We report here the maximum gap near the Fermi level and maximum atomic spin moment of 14 point defects in crystals that contain magnesium, as calculated at the mBJ level in VASP. All calculations were carried out on structures relaxed beforehand with r2SCAN.

```json
[
  {"crystal": "KMgF3", "crystal structure": "cubic perovskite", "defect": "K vacancy, cell of 39 atoms", "max. gap near the Fermi level (eV)": 10.91, "max. spin moment of an atom (μB)": 0.052},
  {"crystal": "Mg2SiGeO6", "crystal structure": "R3", "defect": "In-doped, cell of 40 atoms", "max. gap near the Fermi level (eV)": 5.63, "max. spin moment of an atom (μB)": 0.120},
  {"crystal": "Mg2SiO4", "crystal structure": "spinel", "defect": "Mg vacancy, cell of 27 atoms", "max. gap near the Fermi level (eV)": 5.62, "max. spin moment of an atom (μB)": 0.375},
  {"crystal": "MgO2", "crystal structure": "Pa-3", "defect": "Sc-doped, cell of 48 atoms", "max. gap near the Fermi level (eV)": 4.81, "max. spin moment of an atom (μB)": 0.298},
  {"crystal": "Mg5ZnO6", "crystal structure": "P31m", "defect": "Mg vacancy (site 2 of 2), cell of 35 atoms", "max. gap near the Fermi level (eV)": 3.61, "max. spin moment of an atom (μB)": 0.495},
  {"crystal": "MgSiO3", "crystal structure": "R3c", "defect": "F-doped, cell of 40 atoms", "max. gap near the Fermi level (eV)": 3.55, "max. spin moment of an atom (μB)": 0.382},
  {"crystal": "Mg2SeS", "crystal structure": "P-4m2", "defect": "P-doped, cell of 32 atoms", "max. gap near the Fermi level (eV)": 3.08, "max. spin moment of an atom (μB)": 0.359},
  {"crystal": "Mg4CdO5", "crystal structure": "I-4m2", "defect": "10% N", "max. gap near the Fermi level (eV)": 3.01, "max. spin moment of an atom (μB)": 0.556},
  {"crystal": "MgZnSe2", "crystal structure": "P3m1", "defect": "As-doped, cell of 36 atoms", "max. gap near the Fermi level (eV)": 2.52, "max. spin moment of an atom (μB)": 0.284},
  {"crystal": "CaMg3H8", "crystal structure": "Immm", "defect": "H vacancy (next to 1 Ca, 1 H and 2 Mg), cell of 23 atoms", "max. gap near the Fermi level (eV)": 2.49, "max. spin moment of an atom (μB)": 0.073},
  {"crystal": "CaMgFeH6", "crystal structure": "F-43m", "defect": "Al-doped, cell of 36 atoms", "max. gap near the Fermi level (eV)": 1.96, "max. spin moment of an atom (μB)": 0.255},
  {"crystal": "MgTe", "crystal structure": "wurtzite", "defect": "In-doped, cell of 36 atoms", "max. gap near the Fermi level (eV)": 1.90, "max. spin moment of an atom (μB)": 0.274},
  {"crystal": "Mg6ZnO7", "crystal structure": "C2/m", "defect": "Sb-doped, cell of 42 atoms", "max. gap near the Fermi level (eV)": 1.68, "max. spin moment of an atom (μB)": 0.257},
  {"crystal": "Mg2FeH6", "crystal structure": "Fm-3m", "defect": "Fe vacancy, cell of 35 atoms", "max. gap near the Fermi level (eV)": 1.13, "max. spin moment of an atom (μB)": 0.166}
]
```

Of the crystals considered, Mg4CdO5 with 10% N has the largest maximum atomic spin moment, at 0.556 μB, whereas the K vacancy in KMgF3, at 0.052 μB, has the smallest. Within this set, the maximum atomic spin moment does not vary with the maximum gap near the Fermi level in any systematic way. The 3 crystals that contain hydrogen have a mean maximum atomic spin moment of 0.165 μB, compared with 0.314 μB for the remainder.